The table lists work function and surface energy for 9 films with (100) faces, calculated with LDA in GPAW.

| crystal | crystal structure | film | work function (eV) | surface energy (J/m²) |
|---|---|---|---|---|
| CoNi2Si6(100) | Immm | 5.6 Å | 5.1 | 1.851 |
| NiCu4(100) | C2/m | 3.6 Å | 5.2 | 2.175 |
| LaRhO3(100) | Pnma | 5.7 Å | 4.1 | 1.533 |
| PdSe2(100) | Pa-3 | 9.3 Å | 5.0 | 0.450 |
| SiPbO4(100) | Pmn2_1 | 4.5 Å | 7.5 | 1.424 |
| Bi2TeO2(100) | I4/mmm | 5.9 Å | 4.3 | 0.876 |
| Al8Co3(100) | C2/m | 8.1 Å | 4.1 | 1.065 |
| Pd2GeSn(100) | Pmn2_1 | 3.6 Å | 4.6 | 1.228 |
| NbW(100) | Cmmm | 11.2 Å | 4.2 | 3.774 |

Across these crystals, the work function gives no clear indication of the surface energy. Similar work function does not mean similar surface energy: CoNi2Si6(100) and PdSe2(100) have 5.1 eV and 5.0 eV, but 1.851 J/m² and 0.450 J/m².